## Calculated formation energy, mean nearest-neighbour distance and density for crystals that contain molybdenum

The table below lists formation energy, mean nearest-neighbour distance and density for 16 crystals that contain molybdenum. All values are calculated, using r2SCAN in VASP 6.6.1.

| crystal | structure | formation energy (eV/atom) | mean nearest-neighbour distance (Å) | density (g/cm³) |
|---|---|---|---|---|
| CaTiMoO6 | P312 | -2.89 | 1.973 | 4.1 |
| TaVMoO8 | Cm | -2.52 | 1.788 | 5.2 |
| ReMo2O9 | P-3m1 | -1.92 | 1.877 | 5.3 |
| Mo2Pb3O7 | I4/mmm | -1.60 | 2.137 | 9.3 |
| NbMoS4 | Pmn2_1 | -0.83 | 2.393 | 4.7 |
| Ti3Al2Mo3C4 | P-3m1 | -0.61 | 2.223 | 5.9 |
| Li2MoGeS6 | R-3 | -0.55 | 2.393 | 3.5 |
| ZrTiMoSi6 | P2 | -0.46 | 2.555 | 5.1 |
| Ti4Al3Mo | Cm | -0.28 | 2.717 | 4.7 |
| W2MoN3 | P-6m2 | -0.27 | 2.169 | 13.7 |
| Al10WMo | P321 | -0.23 | 2.733 | 5.0 |
| Al3Mo2 | I4/mmm | -0.12 | 2.632 | 5.9 |
| Nb2Mo | I4/mmm | -0.11 | 2.777 | 9.1 |
| HfNbW2Mo4 | P4/mmm | -0.09 | 2.768 | 12.9 |
| W5Mo3 | R32 | 0.10 | 2.599 | 15.6 |
| MoSiC | I4mm | 0.44 | 2.139 | 6.0 |

Formation energy and mean nearest-neighbour distance tend to go together. Where the formation energy is higher, the mean nearest-neighbour distance is usually larger too. Ti4Al3Mo and MoSiC are a counterexample. With 0.44 eV/atom against -0.28 eV/atom, MoSiC has the higher formation energy. But its mean nearest-neighbour distance is smaller: 2.139 Å, against 2.717 Å for Ti4Al3Mo. I split the table. The 4 crystals that contain oxygen average -2.23 eV/atom in formation energy. The remaining ones average -0.25 eV/atom. One caveat: some of these crystals exist only on paper. Whether all of them can be made is not shown by these calculations.